Volume per atom, band gap and formation energy of crystals that contain sodium

All the values in the table below come from calculations, not measurements: r2SCAN+rVV10 in the unnamed plane-wave code was used to work out the volume per atom, band gap and formation energy of 7 crystals that contain sodium.

| crystal | structure | volume per atom (Å³) | band gap (eV) | formation energy (eV/atom) |
|---|---|---|---|---|
| NaSr2LaTi4O12 | P-42m | 11.7 | 2.29 | -3.45 |
| K2Na2I2O | I4/mmm | 30.0 | 1.94 | -1.54 |
| Na4WMoO8 | F-43m | 13.1 | 4.96 | -2.31 |
| KNaLi6Pb2O8 | P1 | 11.8 | 1.99 | -1.70 |
| NaPN2 | I-42d | 10.7 | 5.28 | -0.86 |
| Na2TaNbO6 | R-3 | 11.7 | 2.86 | -2.85 |
| Na9Sn4 | Cmcm | 27.5 | 0.00 | -0.25 |

There is a tendency here: the larger the band gap, the smaller the volume per atom. It does not hold for every pair. Compared with NaSr2LaTi4O12, Na4WMoO8 has the larger band gap (4.96 eV against 2.29 eV), yet its volume per atom of 13.1 Å³ is larger than the 11.7 Å³ of NaSr2LaTi4O12. The largest volume per atom in this table is that of K2Na2I2O, 30.0 Å³, while the smallest is that of NaPN2, 10.7 Å³.